Maximum shift of a host atom, outward shift of the neighbours and density of states near the Fermi level of beryllium vacancies

So what we're looking at is maximum shift of a host atom, outward shift of the neighbours and density of states near the Fermi level for 6 beryllium vacancies, all calculated with PBE in VASP 6.6.1.

```
crystal  crystal structure                                                                               defect  max. shift of a host atom (Å)  mean outward shift of neighbours (Å)  DOS within 0.4 eV of the Fermi level (states/eV per atom)
Be5Pd                 Imm2  Be vacancy (site 3 of 3), −0.5% biaxial strain in the (110) plane, cell of 35 atoms                            0.1                                -0.070                                                       0.15
HfBe5               P6/mmm                                           Be vacancy (8-fold site), cell of 53 atoms                            0.1                                 0.011                                                       0.27
TiBe12              I4/mmm                                          Be vacancy (14-fold site), cell of 51 atoms                            0.1                                 0.018                                                       0.23
Be2B          antifluorite                                                         Be vacancy, cell of 47 atoms                            0.1                                 0.006                                                       0.25
Be                     hcp                                                         Be vacancy, cell of 35 atoms                            0.0                                -0.016                                                       0.10
TiBeB                P-6m2                                                         Be vacancy, cell of 23 atoms                            0.1                                 0.051                                                       0.51
```

Now compare outward shift of the neighbours with density of states near the Fermi level: crystals with a larger outward shift of the neighbours mostly have a higher density of states near the Fermi level too. Not every crystal fits, though. The Be vacancy in TiBe12 has an outward shift of the neighbours of 0.018 Å against 0.011 Å for the Be vacancy in HfBe5, but its density of states near the Fermi level, at 0.23 states/eV per atom, is lower than the 0.27 states/eV per atom of the Be vacancy in HfBe5. Among these crystals, the Be vacancy in TiBeB has the highest density of states near the Fermi level, 0.51 states/eV per atom, while the Be vacancy in Be has the lowest, 0.10 states/eV per atom.